This table reports the change in volume per atom, density of states near the Fermi level and substitution energy of 7 sulfur-doped crystals, calculated with rev-vdW-DF2 using VASP.

\begin{tabular}{lrrrrr}
\hline
crystal & crystal structure & defect & change in volume (\%) & DOS within 0.4 eV of the Fermi level (states/eV per atom) & substitution energy (eV) \\
\hline
CrAsBr & P3m1 & S-doped, cell of 27 atoms & -3.9 & 0.56 & 0.13 \\
ZrHfTeSe3 & P3m1 & S-doped, cell of 24 atoms & -1.3 & 0.18 & -1.33 \\
TaMoSe4 & P-6m2 & S-doped, cell of 24 atoms & -0.8 & 0.37 & -0.43 \\
HfTaSe4 & P-3m1 & S-doped, cell of 24 atoms & -0.6 & 0.35 & -0.64 \\
TiSe2 & CdI2 type & S-doped, cell of 27 atoms & -0.6 & 0.36 & -0.47 \\
NbMo3Se8 & P-6m2 & S-doped, cell of 36 atoms & -0.6 & 0.24 & -0.47 \\
NbRhTe2Se2 & Pm & S-doped, cell of 24 atoms & -0.5 & 0.30 & -0.43 \\
\hline
\end{tabular}

In most cases, a higher substitution energy goes together with a higher density of states near the Fermi level. One deviation concerns S-doped NbRhTe2Se2 and S-doped TiSe2, where the substitution energy is higher for S-doped NbRhTe2Se2 (-0.43 eV, compared with -0.47 eV for S-doped TiSe2) but the density of states near the Fermi level of S-doped NbRhTe2Se2 (0.30 states/eV per atom) is lower than that of S-doped TiSe2 (0.36 states/eV per atom).